Below are the mean nearest-neighbour distance, density of states near the Fermi level, work function and surface energy of 10 films that contain silicon. All values were calculated with PBEsol, using VASP.

| crystal | crystal structure | film | mean nearest-neighbour distance (Å) | DOS within 0.2 eV of the Fermi level (states/eV per atom) | work function (eV) | surface energy (J/m²) |
|---|---|---|---|---|---|---|
| CoNi3Si2(010) | P2_1/m | 3.7 Å | 2.310 | 1.119 | 4.80 | 2.38 |
| TiCoSi(010) | Pnma | 7.3 Å | 2.312 | 0.947 | 4.57 | 2.88 |
| NiPtSi2(010) | Pmc2_1 | 11.6 Å | 2.313 | 0.501 | 4.76 | 2.33 |
| CoPtSi2(001) | P2_1 | 9.4 Å | 2.336 | 0.571 | 5.08 | 1.42 |
| CoNiSi2(110) | P4/mmm | 5.9 Å | 2.343 | 0.537 | 4.92 | 1.05 |
| Pd2SiGe(100) | Pmn2_1 | 6.9 Å | 2.406 | 0.353 | 4.56 | 1.43 |
| ZrRuSi2(010) | Pmc2_1 | 14.1 Å | 2.493 | 0.653 | 3.04 | 2.70 |
| CaSi2(11-20) | R-3m | 9.5 Å | 2.555 | 0.492 | 3.71 | 1.19 |
| HfTiSi(001) | Cmcm | 4.3 Å | 2.656 | 0.810 | 3.84 | 1.56 |
| Y2AlSi2Sn(010) | C2/m | 8.3 Å | 2.723 | 0.441 | 3.69 | 1.05 |

The surface energy and the density of states near the Fermi level tend to rise together. An exception: Pd2SiGe(100), with a higher surface energy than CoNiSi2(110) (1.43 J/m² against 1.05 J/m²), has a density of states near the Fermi level of 0.353 states/eV per atom, which is lower than the 0.537 states/eV per atom of CoNiSi2(110). The same deviation also occurs for NiPtSi2(010) and CoPtSi2(001). With 2.33 J/m², NiPtSi2(010) has the higher surface energy of the two (CoPtSi2(001): 1.42 J/m²), yet its density of states near the Fermi level of 0.501 states/eV per atom is lower than the 0.571 states/eV per atom of CoPtSi2(001).